Computed change in volume per atom and distance to the site's neighbours of selected point defects in crystals that contain niobium

We computed the change in volume per atom and distance to the site's neighbours of 7 point defects in crystals that contain niobium with rSCAN in VASP 6.6.1. The values are listed below.

| crystal | crystal structure | defect | change in volume (%) | mean distance to neighbours (Å) |
|---|---|---|---|---|
| ZrNb2 | cubic Laves | 25% Hf | −0.458 | 3.27 |
| Hf4Nb2CN5 | P-3m1 | 20% O | 0.276 | 2.29 |
| TaNbC2 | R-3m | Zr-doped, cell of 28 atoms | 0.998 | 2.28 |
| NbSi2C3 | P3m1 | 16.7% B | 1.829 | 2.08 |
| Nb3Al | Pm-3n | 16.7% Zr | 2.996 | 3.07 |
| NbMoSi2Ge2 | Pm | 25% In | 4.056 | 2.90 |
| TiTaNbN3 | P-6m2 | 25% Bi | 7.640 | 2.80 |

The distance to the site's neighbours does not follow the change in volume per atom in any obvious way here. The largest distance to the site's neighbours in the table belongs to ZrNb2 with 25% Hf, with 3.27 Å, and the smallest distance to the site's neighbours to NbSi2C3 with 16.7% B, with 2.08 Å. The mean distance to the site's neighbours is 2.22 Å for the 3 crystals that contain carbon and 3.01 Å for all other entries.